The table below lists the minimum direct gap and ionisation energy of 9 films with (111) faces, all calculated with PBE in Quantum ESPRESSO 7.5. The structures themselves come from an earlier relaxation with PBEsol, not from the method used for the properties.

```
crystal         crystal structure                              film  minimum direct gap (eV)  ionisation energy (eV)
Cs2SnI6(111)                Fm-3m                            20.0 Å                     0.15                     5.6
Ge(111)                   diamond                  16.4 Å, H-capped                     0.30                     4.4
Mg4Be2Ge3(111)                  –           11 Å, Be at the surface                     0.65                     4.9
Si3F(111)                       –   9 Å, H-capped, F at the surface                     1.34                     6.6
Si3Cl(111)                      –  9 Å, H-capped, Cl at the surface                     1.54                     5.7
Si(111)                   diamond                  18.8 Å, H-capped                     1.62                     4.7
Na2Te(111)           antifluorite                             8.4 Å                     2.20                     4.1
Ca2OsH6(111)                Fm-3m                             4.1 Å                     2.56                     3.7
SrF2(111)                fluorite                            16.6 Å                     6.55                     7.7
```

We looked for a connection between ionisation energy and minimum direct gap in these data but found none that is clear. Of all the crystals in the table, SrF2(111) has the highest ionisation energy, at 7.7 eV, and Ca2OsH6(111) the lowest ionisation energy, at 3.7 eV.